## Calculated minimum direct gap and effective electron mass: crystals that contain magnesium

Below are minimum direct gap and effective electron mass for 15 crystals that contain magnesium. The values were computed with r2SCAN+rVV10, using VASP 6.6.1. The crystal structures were relaxed beforehand with r2SCAN. The mean atomic mass is not a calculated result. It follows from the formula.

| crystal | minimum direct gap (eV) | electron mass (mₑ) | mean atomic mass (u) |
|---|---|---|---|
| Mg2ScNbO6 (P4/mmm) | 2.29 | 0.33 | 28.25 |
| Mg2ZnCdO4 (P4/mmm) | 2.94 | 0.23 | 36.30 |
| MgCdMo2O8 (P2) | 2.76 | 1.77 | 38.05 |
| MgSnO3 (R32) | 3.06 | 0.29 | 38.20 |
| Mg3Zn3Cd2O8 (Cm) | 1.00 | 0.26 | 38.87 |
| MgSiAsP (I2_12_12_1) | 1.51 | 0.34 | 39.57 |
| Mg2TaN3 (C2/m) | 1.89 | 0.41 | 45.26 |
| MgZnSeS (P3m1) | 2.33 | 0.21 | 50.18 |
| MgZn7Se2S6 (P3m1) | 2.12 | 0.18 | 52.02 |
| MgZnSi2As4 (I-4) | 1.44 | 0.36 | 55.69 |
| MgZnSe2 (R3m) | 2.19 | 0.15 | 61.91 |
| MgInBr3 (Pnma) | 2.60 | 0.54 | 75.77 |
| Mg4PbTe4Se (R3m) | 1.81 | 0.72 | 89.38 |
| MgPb2SeS2 (I4/mmm) | 1.54 | 0.27 | 96.97 |
| CsMgI3 (P6_3/mmc) | 3.78 | 0.58 | 107.58 |

The largest effective electron mass belongs to MgCdMo2O8, at 1.77 mₑ. The smallest belongs to MgZnSe2, at 0.15 mₑ. Sorting by effective electron mass gives no clear pattern in mean atomic mass. Mean effective electron mass: 0.75 mₑ for the 3 crystals that contain cadmium, 0.36 mₑ for the rest. Some of these crystals exist only on paper. The calculations do not show whether each can be made.